## Results for crystals of three elements, formation energy and density of states near the Fermi level

I calculated the formation energy and density of states near the Fermi level of 14 crystals of three elements with LDA in VASP. The results are in the table. For completeness: the mean atomic mass is derived from the formula alone.

```json
[
  {"crystal": "GaAlSb2", "structure": "R-3m", "formation energy (eV/atom)": 0.020, "mean atomic mass (u)": 85.1, "DOS within 0.2 eV of the Fermi level (states/eV per atom)": 0.530},
  {"crystal": "CsYAl8", "structure": "C2/m", "formation energy (eV/atom)": -0.069, "mean atomic mass (u)": 43.8, "DOS within 0.2 eV of the Fermi level (states/eV per atom)": 0.259},
  {"crystal": "HfZn6W", "structure": "P4/mmm", "formation energy (eV/atom)": -0.083, "mean atomic mass (u)": 94.3, "DOS within 0.2 eV of the Fermi level (states/eV per atom)": 0.288},
  {"crystal": "ZrTiPb2", "structure": "Pmma", "formation energy (eV/atom)": -0.109, "mean atomic mass (u)": 138.4, "DOS within 0.2 eV of the Fermi level (states/eV per atom)": 0.536},
  {"crystal": "MgCuO2", "structure": "I4_1/amd", "formation energy (eV/atom)": -1.921, "mean atomic mass (u)": 30.0, "DOS within 0.2 eV of the Fermi level (states/eV per atom)": 0.417},
  {"crystal": "Au2ICl", "structure": "R-3m", "formation energy (eV/atom)": -0.003, "mean atomic mass (u)": 139.1, "DOS within 0.2 eV of the Fermi level (states/eV per atom)": 0.397},
  {"crystal": "SiGe6Sn", "structure": "P3m1", "formation energy (eV/atom)": 0.046, "mean atomic mass (u)": 72.8, "DOS within 0.2 eV of the Fermi level (states/eV per atom)": 0.059},
  {"crystal": "Sc2CO", "structure": "P-6m2", "formation energy (eV/atom)": -1.966, "mean atomic mass (u)": 29.5, "DOS within 0.2 eV of the Fermi level (states/eV per atom)": 0.094},
  {"crystal": "SiSn2C", "structure": "R3m", "formation energy (eV/atom)": 0.572, "mean atomic mass (u)": 69.4, "DOS within 0.2 eV of the Fermi level (states/eV per atom)": 0.218},
  {"crystal": "MnMoN2", "structure": "P6_3/mmc", "formation energy (eV/atom)": -0.749, "mean atomic mass (u)": 44.7, "DOS within 0.2 eV of the Fermi level (states/eV per atom)": 0.503},
  {"crystal": "HgPd2Sb", "structure": "Heusler", "formation energy (eV/atom)": -0.253, "mean atomic mass (u)": 133.8, "DOS within 0.2 eV of the Fermi level (states/eV per atom)": 0.349},
  {"crystal": "Al4CuW", "structure": "I4/mmm", "formation energy (eV/atom)": -0.135, "mean atomic mass (u)": 59.2, "DOS within 0.2 eV of the Fermi level (states/eV per atom)": 0.147},
  {"crystal": "Co5AgSn2", "structure": "Pm", "formation energy (eV/atom)": 0.130, "mean atomic mass (u)": 80.0, "DOS within 0.2 eV of the Fermi level (states/eV per atom)": 1.301},
  {"crystal": "Hg2TeS", "structure": "R3m", "formation energy (eV/atom)": -0.149, "mean atomic mass (u)": 140.2, "DOS within 0.2 eV of the Fermi level (states/eV per atom)": 0.081}
]
```

I see no clear link between the density of states near the Fermi level and the mean atomic mass here. GaAlSb2 and ZrTiPb2 show that a similar density of states near the Fermi level need not mean a similar mean atomic mass: 0.530 states/eV per atom and 0.536 states/eV per atom, but 85.1 u and 138.4 u. Of the crystals in the table, Co5AgSn2 has the highest density of states near the Fermi level, 1.301 states/eV per atom, and SiGe6Sn the lowest density of states near the Fermi level, 0.059 states/eV per atom.